# Computed density of states near the Fermi level, volume per atom and density for crystals of two elements

We report here the density of states near the Fermi level, volume per atom and density of 10 crystals of two elements, as calculated at the rev-vdW-DF2 level in Quantum ESPRESSO 7.5.

| crystal | structure | DOS within 0.2 eV of the Fermi level (states/eV per atom) | volume per atom (Å³) | density (g/cm³) |
|---|---|---|---|---|
| Ga4C | P-43m | 0.3 | 16.376 | 5.9 |
| MgZn2 | cubic Laves | 0.2 | 16.145 | 5.3 |
| MgSi2 | rutile | 0.4 | 24.187 | 1.8 |
| HS | wurtzite | 0.5 | 13.155 | 2.1 |
| PtTe2 | CdI2 type | 0.4 | 25.182 | 9.9 |
| FeS | P4/nmm | 0.5 | 15.970 | 4.6 |
| HfZn2 | cubic Laves | 1.1 | 15.900 | 10.8 |
| LiIr | WC type | 0.7 | 13.363 | 12.4 |
| SnP | R3m | 0.1 | 26.465 | 4.7 |
| TiS2 | P6_3/mmc | 0.4 | 19.059 | 3.3 |

A larger volume per atom is, on the whole, accompanied by a lower density of states near the Fermi level. This tendency is not without exceptions. MgSi2 has a larger volume per atom than MgZn2 (24.187 Å³ against 16.145 Å³), yet its density of states near the Fermi level is higher (0.4 states/eV per atom against 0.2 states/eV per atom).